## Computed maximum zone-centre phonon frequency without LO shift, elastic constant C33 and elastic constant C12 of selected crystals of space group P6/mmm

The maximum zone-centre phonon frequency without LO shift, elastic constant C33 and elastic constant C12 of 7 crystals of space group P6/mmm were obtained from LDA calculations performed with VASP 6.6.1 and are collected in the table.

| crystal | max. phonon at Γ, no LO shift (cm⁻¹) | C33 (GPa) | C12 (GPa) |
|---|---|---|---|
| BaLi5 | 339.81 | 18.2 | 9.5 |
| RbC8 | 1406.46 | 56.4 | 107.5 |
| In2Ni3Au | 257.41 | 239.5 | 138.2 |
| MgTiB4 | 907.31 | 364.9 | 50.1 |
| AlB2 | 1007.91 | 426.1 | 90.4 |
| NbB2 | 813.01 | 488.3 | 122.2 |
| HfB2 | 830.37 | 497.0 | 76.3 |

The highest maximum zone-centre phonon frequency without LO shift in the table is found for RbC8 (1406.46 cm⁻¹), and the lowest for In2Ni3Au (257.41 cm⁻¹). The elastic constant C12 and the maximum zone-centre phonon frequency without LO shift appear to be unrelated within this set.